For 6 crystals of space group C222 that contain silver, we calculated the mean nearest-neighbour distance, density, lattice parameter b and lattice parameter c with MACE-MPA-0, using MACE, and the results are collected in the table below.

| crystal | mean nearest-neighbour distance (Å) | density (g/cm³) | b (Å) | c (Å) |
|---|---|---|---|---|
| TiAl8Ag3 | 2.72 | 4.49 | 9.2425 | 8.6241 |
| In8CuAg3 | 2.89 | 8.02 | 9.8072 | 9.7739 |
| AgAuSn8 | 2.91 | 7.91 | 12.1370 | 6.5077 |
| AgSn8Sb | 2.96 | 7.00 | 12.4819 | 6.7040 |
| CuAg3Au8 | 2.72 | 13.37 | 9.8757 | 8.9111 |
| CuAgSn8 | 2.81 | 7.29 | 12.0067 | 6.4395 |

As a rule, though not without exceptions, a larger lattice parameter b goes along with a larger mean nearest-neighbour distance in this set. The trend does not hold for CuAg3Au8 and In8CuAg3. Although the lattice parameter b of CuAg3Au8, 9.8757 Å, is larger than that of In8CuAg3, 9.8072 Å, its mean nearest-neighbour distance is smaller, at 2.72 Å against 2.89 Å. Averaged over the 3 crystals that contain tin, the lattice parameter b is 12.2085 Å, compared with 9.6418 Å for the remaining ones. The lattice parameter b ranges from 9.2425 Å for TiAl8Ag3 up to 12.4819 Å for AgSn8Sb.